### Computed mean nearest-neighbour distance and density for crystals of four elements

For 10 crystals of four elements, the mean nearest-neighbour distance and density were calculated with rev-vdW-DF2 using VASP, and the results are collected below. Unlike the calculated columns, the mean atomic mass comes from the formula.

```
crystal      structure  mean nearest-neighbour distance (Å)  density (g/cm³)  mean atomic mass (u)
Zn3SnTe2Se2         Pm                               2.6945              6.3                 91.00
Mg2SiSnSb4         I-4                               2.6931              4.3                 85.31
HfSnSe2S2        P-3m1                               2.6361              6.0                 86.54
Ga2In2TeSe3       P3m1                               2.6113              5.3                 91.70
Ga2Ge2Se2S3       P3m1                               2.5769              4.9                 59.87
TiWMo2S8          Pmm2                               2.4086              5.2                 56.67
YZnTlC2          P-4m2                               2.4006              6.7                 76.54
La2AlCoO6       P4/mmm                               2.0485              7.0                 45.97
VFeN2Cl2         P-6m2                               2.0448              3.7                 34.28
Sc2GaBN4          Pmm2                               1.7580              3.4                 28.31
```

Crystals with a larger mean nearest-neighbour distance tend to have a higher mean atomic mass as well. Compared with Ga2In2TeSe3, Mg2SiSnSb4 has a larger mean nearest-neighbour distance (2.6931 Å versus 2.6113 Å) and yet a lower mean atomic mass (85.31 u versus 91.70 u). Zn3SnTe2Se2 has the largest mean nearest-neighbour distance (2.6945 Å) and Sc2GaBN4 the smallest mean nearest-neighbour distance (1.7580 Å). The mean nearest-neighbour distance of Ga2In2TeSe3 (2.6113 Å) is close to that of Ga2Ge2Se2S3 (2.5769 Å), yet their mean atomic mass values differ clearly (91.70 u and 59.87 u).